For 13 films that contain cobalt, the table gives mean nearest-neighbour distance and surface energy. The values come from PET-OMat-S calculations that I run in UPET 0.3.1.

```
crystal        crystal structure    film  mean nearest-neighbour distance (Å)  surface energy (J/m²)
Ga3Co2Ir(110)             P4/mmm   4.1 Å                               2.5360                   1.38
CoAgSn2(100)              Pmn2_1   5.8 Å                               2.5333                   0.70
CoPd(110)                   Pmmm   8.5 Å                               2.4922                   1.49
Al2CoNi(110)              P4/mmm   4.0 Å                               2.4808                   1.84
GaCo(110)              CsCl type   8.2 Å                               2.4600                   1.34
Co2Cu(001)                  P2/m  18.2 Å                               2.4449                   1.67
Al5Co2(001)                 C2/m  11.9 Å                               2.4322                   1.09
AlCoCu(110)                 I4mm   4.0 Å                               2.4069                   1.63
Fe3Co2Ni(110)             P4/mmm   8.1 Å                               2.4043                   2.08
FeCo(010)                 P2_1/m   5.9 Å                               2.4008                   2.36
AlCo(001)                  P2_13   9.2 Å                               2.3828                   1.97
MnCoP2(010)               Pmn2_1   5.1 Å                               2.2520                   2.19
FeCoB(110)                  Fmmm   7.1 Å                               2.0237                   2.63
```

- The mean nearest-neighbour distance and the surface energy mostly run against each other. A larger mean nearest-neighbour distance usually comes with a lower surface energy.
- Compare CoPd(110) with Al5Co2(001). The mean nearest-neighbour distance is 2.4922 Å for CoPd(110) and 2.4322 Å for Al5Co2(001). The surface energy is 1.49 J/m² and 1.09 J/m². So CoPd(110) has the larger mean nearest-neighbour distance and yet the higher surface energy.
- Of all the crystals here, Ga3Co2Ir(110) comes out with the largest mean nearest-neighbour distance (2.5360 Å), while FeCoB(110) has the smallest (2.0237 Å).